### Computed maximum zone-centre phonon frequency without LO shift, Fermi velocity, lattice parameter a and minimum optical phonon frequency of crystals of the WC type

Below are calculated maximum zone-centre phonon frequency without LO shift, Fermi velocity, lattice parameter a and minimum optical phonon frequency for 7 crystals of the WC type. The calculations used PBE and ran in CP2K.

| crystal | max. phonon at Γ, no LO shift (cm⁻¹) | mean Fermi velocity (×10⁵ m/s) | a (Å) | min. optical phonon at Γ (cm⁻¹) |
|---|---|---|---|---|
| YSc | 186.79 | 2.307 | 3.501 | 112 |
| InCd | 100.41 | 12.646 | 3.297 | 22 |
| WGe | 267.14 | 4.765 | 3.218 | 211 |
| AlPt | 310.83 | 9.176 | 2.982 | 194 |
| RuSi | 382.46 | 6.184 | 2.947 | 271 |
| ZnAl | 212.42 | 14.839 | 2.814 | 143 |
| AlCo | 384.07 | 4.664 | 2.731 | 227 |

As a rule, the lattice parameter a goes down as the maximum zone-centre phonon frequency without LO shift goes up. It is a tendency, not a law. The tendency does not hold for AlPt and ZnAl. With 310.83 cm⁻¹ against 212.42 cm⁻¹, AlPt has the higher maximum zone-centre phonon frequency without LO shift, but with 2.982 Å against 2.814 Å, its lattice parameter a is larger. The lattice parameter a ranges from 2.731 Å for AlCo up to 3.501 Å for YSc.